Density and mean nearest-neighbour distance of crystals that contain zinc

The rows hold 13 crystals that contain zinc. Their density and mean nearest-neighbour distance are calculated values, obtained with MACE-MPA-0 in MACE. Mean atomic mass comes from the formula alone, not from the calculations.

| crystal | structure | density (g/cm³) | mean nearest-neighbour distance (Å) | mean atomic mass (u) |
|---|---|---|---|---|
| Li4ZnGeO4 | C2/m | 3.5 | 1.909 | 23 |
| MgZn3O4 | Pm | 4.8 | 1.995 | 36 |
| Zn4GaInO7 | P6_3/mmc | 5.8 | 2.003 | 43 |
| Na2ZnO2 | P2_1/c | 3.5 | 2.114 | 29 |
| Mg6ZnCdO8 | C2/m | 4.6 | 2.132 | 28 |
| Zn6TeSeS4 | R3 | 4.5 | 2.399 | 61 |
| MgZn8CdSe10 | P3m1 | 4.9 | 2.505 | 72 |
| Zn2CdHgSe4 | Pm | 5.8 | 2.543 | 95 |
| ZnPbSeS | P3m1 | 5.6 | 2.544 | 96 |
| ZnCo | WC type | 8.4 | 2.586 | 62 |
| Zn3Pt | P-6m2 | 10.9 | 2.677 | 98 |
| Li4ZnGaAg2 | R3m | 5.0 | 2.705 | 47 |
| Ti3TaZn2Si2 | Fmm2 | 7.1 | 2.722 | 64 |

The largest mean nearest-neighbour distance belongs to Ti3TaZn2Si2 (2.722 Å), and the smallest mean nearest-neighbour distance to Li4ZnGeO4 (1.909 Å). Sort the rows by mean atomic mass, and the mean nearest-neighbour distance mostly rises along with it. Exceptions exist. Take MgZn8CdSe10: its mean atomic mass, 72 u, is higher than that of Li4ZnGaAg2, 47 u. Yet its mean nearest-neighbour distance, 2.505 Å, is smaller than that of Li4ZnGaAg2, 2.705 Å. A further exception: ZnPbSeS has a higher mean atomic mass than Ti3TaZn2Si2 (96 u vs. 64 u), but its mean nearest-neighbour distance is smaller (2.544 Å vs. 2.722 Å).